Films with (11-20) faces: work function and density of states near the Fermi level

The table below lists the work function and density of states near the Fermi level of 12 films with (11-20) faces, all calculated with PBEsol in SIESTA. All crystal structures were first relaxed with LDA, and the calculations were then done on those structures.

\begin{tabular}{lrrrr}
\hline
crystal & crystal structure & film & work function (eV) & DOS within 0.2 eV of the Fermi level (states/eV per atom) \\
\hline
Co2NiSi6(11-20) & P-3m1 & 7.5 Å & 4.91 & 0.515 \\
NiPt(11-20) & R-3m & 8.0 Å & 4.75 & 1.651 \\
CoPt(11-20) & R-3m & 6.6 Å & 4.69 & 1.251 \\
Ni2PdPtSi2(11-20) & P3m1 & 3.9 Å & 4.57 & 0.696 \\
SiGe2C(11-20) & R3m & 8.8 Å & 4.47 & 0.297 \\
WMo2C3(11-20) & P-6m2 & 8.6 Å & 4.24 & 0.413 \\
MnBi(11-20) & NiAs type & 4.1 Å & 4.13 & 0.619 \\
HfWN2(11-20) & P-6m2 & 8.7 Å & 3.90 & 0.447 \\
NbN(11-20) & WC type & 8.8 Å & 3.77 & 0.527 \\
NbAlN2(11-20) & P-3m1 & 7.2 Å & 3.57 & 0.333 \\
Ti2CN(11-20) & R-3m & 7.5 Å & 3.36 & 0.328 \\
SrCuAgSi(11-20) & R3m & 4.2 Å & 3.20 & 0.277 \\
\hline
\end{tabular}

- If we sort by density of states near the Fermi level, NiPt(11-20) comes out on top with 1.651 states/eV per atom and SrCuAgSi(11-20) ends up last with 0.277 states/eV per atom.
- Comparing the columns, crystals with a larger work function mostly have a higher density of states near the Fermi level as well.
- Compare SiGe2C(11-20) and NbN(11-20). SiGe2C(11-20) has the larger work function, 4.47 eV against 3.77 eV. But its density of states near the Fermi level, 0.297 states/eV per atom, is lower than the 0.527 states/eV per atom of NbN(11-20).
- A further exception is found with Co2NiSi6(11-20) and Ni2PdPtSi2(11-20). Of the two, Co2NiSi6(11-20) has the larger work function, 4.91 eV compared with 4.57 eV for Ni2PdPtSi2(11-20), but its density of states near the Fermi level is lower, at 0.515 states/eV per atom against 0.696 states/eV per atom.
- The 3 crystals that contain platinum have a mean density of states near the Fermi level of 1.199 states/eV per atom. For the others, the mean is 0.417 states/eV per atom.